### Point defects in crystals that contain tantalum, calculated defect formation energy and maximum shift of a host atom

Listed are 10 point defects in crystals that contain tantalum with their defect formation energy and maximum shift of a host atom, all computed at the SevenNet-l3i5 level in SevenNet 0.13.0.

\begin{tabular}{lrrrr}
\hline
crystal & crystal structure & defect & defect formation energy (eV) & max. shift of a host atom (Å) \\
\hline
Ta2VC3 & P-3m1 & Ta-on-V antisite, cell of 24 atoms & -0.3 & 0.0 \\
Sc2Ta2GaAs & F222 & Ga-on-As antisite, cell of 36 atoms & 1.2 & 0.1 \\
ScTaC2 & R-3m & B interstitial, cell of 29 atoms & 1.7 & 0.4 \\
TaNbC2 & R-3m & H interstitial, cell of 29 atoms & 1.9 & 0.1 \\
TiTaAl4 & Amm2 & Al vacancy (site 4 of 4), cell of 35 atoms & 2.1 & 0.1 \\
Ta3CN2 & Pmm2 & C-on-N antisite (site 3 of 3), cell of 24 atoms & 2.2 & 0.0 \\
TaNb3Se8 & P2/m & Se vacancy (site 3 of 4), cell of 23 atoms & 2.7 & 0.4 \\
Ta6CN2 & P312 & N vacancy (site 1 of 2), cell of 26 atoms & 2.8 & 0.0 \\
TaAlO4 & C2/m & Ta-on-Al antisite, cell of 36 atoms & 3.0 & 0.3 \\
HfTa2C3 & P2/m & Ta vacancy (site 2 of 3), cell of 23 atoms & 4.9 & 0.1 \\
\hline
\end{tabular}

The Ta vacancy in HfTa2C3 has the highest defect formation energy in the table (4.9 eV), the Ta-on-V antisite in Ta2VC3 the lowest defect formation energy (-0.3 eV). Knowing the maximum shift of a host atom says little here about the defect formation energy.